## Computed volume per atom and density across crystals that contain germanium

For 16 crystals that contain germanium, volume per atom and density were calculated with UPET at the PET-OMat-S+D3(BJ) level, and the results are collected below.

```
crystal,structure,volume per atom (Å³),density (g/cm³)
Si3GeO8,P3,16.1,2.4
TiGeO4,P2_1,16.6,3.1
GeO2,P6_322,17.6,3.3
GeO2,Pccn,16.3,3.6
GeBr4,P-43m,36.1,3.6
Zn2SiGeP4,Pc,19.2,3.8
ZnGeP2,Pna2_1,19.8,4.2
Si5GeN8,R-3m,8.5,4.5
Cu2GeS3,Cc,18.0,4.6
Cs3AuGe4,Pmmn,35.6,5.2
SiGe3O8,P2/m,9.2,5.7
Cu2GePbSe4,I-4,25.0,6.0
GeSbTe3,R-3,31.3,6.1
GeSnO4,Pmn2_1,11.0,6.4
HfSiGe2Sn4O16,Fmmm,11.1,6.7
Hf3GeO8,Immm,11.8,8.6
```

As far as this table goes, knowing the density says little about the volume per atom. To obtain the density, the mean atomic mass in u is divided by the volume per atom in Å³, and the result is multiplied by 1.6605 to give g/cm³.